We calculate the shear modulus, transverse speed of sound and density of 16 crystals of space group C2/m that contain oxygen with MACE-MPA-0+D3(BJ) in MACE 0.3.16 and collect the values in the table below. Such calculations leave open whether all these crystals can be made, and several of them exist only as calculated structures.

| crystal | shear modulus (GPa) | transverse speed of sound (km/s) | density (g/cm³) |
|---|---|---|---|
| Mg5Zn2O7 | 104 | 4.79 | 4.5 |
| MgZn6O7 | 76 | 3.46 | 6.3 |
| Ce3ZrO8 | 69 | 3.16 | 6.9 |
| Ce3HfO8 | 66 | 2.90 | 7.9 |
| Sr4MgZnB4O12 | 52 | 3.43 | 4.4 |
| Sr2TaBiO6 | 46 | 2.52 | 7.3 |
| LaMg2TaO6 | 46 | 2.83 | 5.7 |
| AlIn2Cu3O6 | 44 | 2.73 | 5.9 |
| Cd2P2O7 | 40 | 2.89 | 4.7 |
| LaAlAu2O4 | 37 | 2.03 | 8.9 |
| LaAlAg2O4 | 36 | 2.40 | 6.3 |
| LaAlCu2O4 | 36 | 2.55 | 5.4 |
| La2YCu3O6 | 33 | 2.48 | 5.3 |
| CaMg2Hg3O6 | 27 | 1.90 | 7.4 |
| Ca6Si2SO | 25 | 3.18 | 2.4 |
| Ba2Cu2O3 | 14 | 1.67 | 5.0 |

A higher transverse speed of sound tends to go with a higher shear modulus. Compare Ca6Si2SO with Sr2TaBiO6: Ca6Si2SO has the higher transverse speed of sound (3.18 km/s versus 2.52 km/s) but the lower shear modulus (25 GPa versus 46 GPa). Ce3ZrO8 and Ca6Si2SO match closely in transverse speed of sound, 3.16 km/s against 3.18 km/s, but not in shear modulus, 69 GPa against 25 GPa.